### Crystals that contain nitrogen and their mean nearest-neighbour distance and density

Below are mean nearest-neighbour distance and density of 9 crystals that contain nitrogen, calculated with CHGNet 0.3.0+D3(BJ) using the chgnet package.

```
crystal      structure  mean nearest-neighbour distance (Å)  density (g/cm³)
TiGeN2O             Cc                                 1.81            3.641
YScAlN3           I4mm                                 2.05            4.811
ScAl2N3           P3m1                                 1.92            3.350
In6As5N           P31m                                 2.45            5.813
Ga3AlN4          Pm-3m                                 2.10            6.537
Al2GaN3           Immm                                 2.02            5.279
AlN        zinc blende                                 1.89            3.260
LiNO3             R-3c                                 1.44            2.365
AlGa4InN6           Cm                                 1.94            5.877
```

On the whole, density follows mean nearest-neighbour distance: where the mean nearest-neighbour distance is larger, the density tends to be higher. YScAlN3 and AlGa4InN6 go against this: YScAlN3 has the larger mean nearest-neighbour distance of the two (2.05 Å against 1.94 Å), yet its density is lower, 4.811 g/cm³ against 5.877 g/cm³.